**Longitudinal speed of sound and Debye temperature across a set of crystals of space group Cm**

Using the unnamed code at the PBEsol level, we computed the longitudinal speed of sound and Debye temperature of 19 crystals of space group Cm. The table collects these results. Mind that the mean atomic mass was not calculated in the same sense as the other columns: it is fixed by the chemical formula.

```
crystal        longitudinal speed of sound (km/s)  mean atomic mass (u)  elastic Debye temperature (K)
GaSb3P4                                     3.763                  69.9                         273.60
ZnHg3Te2S2                                  3.167                 123.3                         166.33
AgSi2P3                                     6.346                  42.8                         414.71
ZnCdHg4S6                                   3.579                  97.7                         188.67
Zr4SiGe7                                    5.714                  75.1                         432.79
ZnCdTe2                                     3.463                 108.2                         188.50
CdHgS2                                      3.645                  94.3                         187.67
NbVMn2O7                                    5.963                  33.2                         395.94
GaCd2AgSe3S                                 3.836                  83.9                         203.47
Mg2ZnCd3O6                                  5.195                  45.6                         311.17
Zn2AlAgS3O                                  5.163                  47.2                         317.73
Ga3In3Sb2As4                                4.085                  91.4                         248.70
CuAgSi4P6                                   6.809                  39.1                         464.33
GaCdCuS3                                    4.882                  57.0                         297.21
CdAg2PbTeS3                                 3.399                  94.9                         163.58
CrPd3Pt                                     4.737                 113.3                         321.53
GeSn2Te3Se                                  2.955                 110.3                         165.71
Zn3In3AsP2Te3                               4.096                  88.4                         243.65
ZnCd3HgSe5                                  3.531                  99.8                         186.32
```

The longitudinal speed of sound is highest for CuAgSi4P6, at 6.809 km/s, and lowest for GeSn2Te3Se, at 2.955 km/s. Crystals with a higher Debye temperature mostly have a higher longitudinal speed of sound as well, although this is a tendency rather than a strict rule. A counterexample is found in GaSb3P4 and Zn3In3AsP2Te3: 273.60 K against 243.65 K in Debye temperature, so GaSb3P4 has the higher Debye temperature, but 3.763 km/s against 4.096 km/s in longitudinal speed of sound, so its longitudinal speed of sound is lower. The 3 crystals that contain silicon have a mean longitudinal speed of sound of 6.290 km/s, the others one of 4.091 km/s.